**Quasiparticle mass enhancement, maximum lasting d-shell moment and maximum instantaneous d-shell moment across elemental crystals**

For 6 elemental crystals, the table gives the quasiparticle mass enhancement, maximum lasting d-shell moment and maximum instantaneous d-shell moment as calculated with PBEsol+DMFT in w2dynamics. The structures were relaxed beforehand with PBEsol, a different method. The DMFT results are for the paramagnetic state at 600 K.

\begin{tabular}{lrrrr}
\hline
crystal & structure & mass enhancement & max. lasting moment of a d shell (μB) & max. instantaneous moment of a d shell (μB) \\
\hline
Ni & hcp & 2.3 & 0.33 & 1.0 \\
Ni & fcc & 2.2 & 0.31 & 1.0 \\
Mo & fcc & 1.1 & 0.10 & 1.8 \\
Fe & hcp & 1.5 & 0.31 & 1.8 \\
Fe & fcc & 1.9 & 0.59 & 1.9 \\
Co & fcc & 2.0 & 0.61 & 1.6 \\
\hline
\end{tabular}

A larger quasiparticle mass enhancement tends to go with a smaller maximum instantaneous d-shell moment. Fe (fcc) goes against this: its quasiparticle mass enhancement is larger than that of Mo (1.9 against 1.1), yet its maximum instantaneous d-shell moment is larger (1.9 μB against 1.8 μB).